Crystals that contain indium: band gaps

Below you will find 16 crystals that contain indium. Their band gaps were computed with TPSS in VASP. The geometries come from an earlier relaxation with LDA. The mean atomic mass does not come out of the calculations but follows from the chemical formula.

```
crystal      structure  mean atomic mass (u)  band gap (eV)
InPt2As         Pmn2_1                   145           0.00
InGeBiS4         I-4m2                    75           0.00
InSn4             Ccce                   118           0.00
GaIn2Sb2As        P3m1                   103           0.00
InAu2As         Pmn2_1                   146           0.00
Sc3InN4           Cmmm                    38           0.76
Y3InN4            Cmmm                    55           0.84
Al2Ga2InAs5       Imm2                    68           1.03
ZnAlInO4           R3m                    39           2.01
AlIn3O6             R3                    47           2.11
In2Ge2O7          C2/m                    44           2.50
In2SiGeO7           Cm                    40           2.91
AlGa2InO6           R3                    38           3.06
In2Si2O7          C2/m                    36           3.33
Al3InN4           Cmmm                    31           3.52
La2GaInO6          R-3                    56           3.85
```

Crystals that contain oxygen (7 of them) have a mean band gap of 2.82 eV, whereas the other crystals average 0.68 eV. On the whole, a larger band gap goes with a lower mean atomic mass in this table. Expect some exceptions. An example that breaks the pattern: La2GaInO6 (band gap 3.85 eV, mean atomic mass 56 u) and Sc3InN4 (band gap 0.76 eV, mean atomic mass 38 u). Although the band gap of La2GaInO6 is larger, its mean atomic mass is higher.